Calculated volume per atom, density of states near the Fermi level and density for 14 crystals of space group P6_3/mmc (r2SCAN, VASP). Unlike the other columns, the mean atomic mass follows from the formula alone.

\begin{tabular}{lrrrr}
\hline
crystal & volume per atom (Å³) & DOS within 0.2 eV of the Fermi level (states/eV per atom) & mean atomic mass (u) & density (g/cm³) \\
\hline
RuMoN2 & 9.9 & 0.8 & 56 & 9.39 \\
Ti2AlN & 13.1 & 0.4 & 34 & 4.33 \\
LiZn3 & 13.8 & 0.2 & 51 & 6.12 \\
Nb2GeC & 14.3 & 0.3 & 68 & 7.83 \\
Ti2InN & 14.4 & 0.5 & 56 & 6.50 \\
AlPt2 & 14.8 & 0.3 & 139 & 15.65 \\
Pd2Ge & 15.0 & 0.5 & 95 & 10.56 \\
TlCuO2 & 15.3 & 0.5 & 75 & 8.11 \\
Zr2AgC & 17.4 & 0.8 & 76 & 7.21 \\
CaCuP & 18.4 & 0.1 & 45 & 4.05 \\
ScAuSn & 20.8 & 0.8 & 120 & 9.62 \\
Hf3Bi & 22.2 & 1.2 & 186 & 13.91 \\
MgAg2Pb & 22.4 & 0.2 & 112 & 8.28 \\
LaAlAu & 24.4 & 0.9 & 121 & 8.23 \\
\hline
\end{tabular}

In crystals whose mean atomic mass is higher, the volume per atom is mostly larger. Against the trend, Nb2GeC has a volume per atom of 14.3 Å³, smaller than the 18.4 Å³ of CaCuP, even though its mean atomic mass of 68 u is higher than the 45 u of CaCuP. The largest volume per atom in the table is that of LaAlAu (24.4 Å³), the smallest that of RuMoN2 (9.9 Å³). Taking only the 3 crystals that contain nitrogen gives a mean volume per atom of 12.5 Å³. All other entries give 18.1 Å³.